# Density of states near the Fermi level and substitution energy of selected point defects in crystals that contain carbon

The table lists the density of states near the Fermi level and substitution energy of 11 point defects in crystals that contain carbon, calculated at the PBEsol level with SIESTA 5.4.2.

```
crystal,crystal structure,defect,DOS within 0.4 eV of the Fermi level (states/eV per atom),substitution energy (eV)
Nb2WCN2,Amm2,"Ta-doped, cell of 30 atoms",0.172,-0.1
Hf8C5,R-3m,"O-doped, cell of 26 atoms",0.361,-4.1
Si6GeC,Pm,"Sb-doped, cell of 32 atoms",0.150,1.0
Si9C,R3m,"B-doped, cell of 40 atoms",0.094,-1.0
TaNb2C3,P2/m,"Bi-doped, cell of 24 atoms",0.323,7.7
Nb2CN,Amm2,"P-doped, cell of 24 atoms",0.402,1.5
ZrNb3C4,R-3m,"W-doped, cell of 32 atoms",0.349,2.2
FeAg3C6N6,P-31m,"P-doped, cell of 32 atoms",0.269,-0.7
SiC,Pmm2,"N-doped, cell of 48 atoms",0.161,0.0
TaVC2,R-3m,"Zr-doped, cell of 28 atoms",0.413,-0.2
Ta2C,CdI2 type,"P-doped, cell of 27 atoms",0.323,1.8
```

For the crystals listed, the density of states near the Fermi level shows no evident dependence on the substitution energy. Crystals that contain niobium, 4 in number, show a mean substitution energy of 2.8 eV, whereas the others show a mean of −0.5 eV. Among the crystals considered, Bi-doped TaNb2C3 has the highest substitution energy (7.7 eV), while O-doped Hf8C5 has the lowest (−4.1 eV). All defects are neutral, and their energies refer to the exchange of atoms with the pure elements.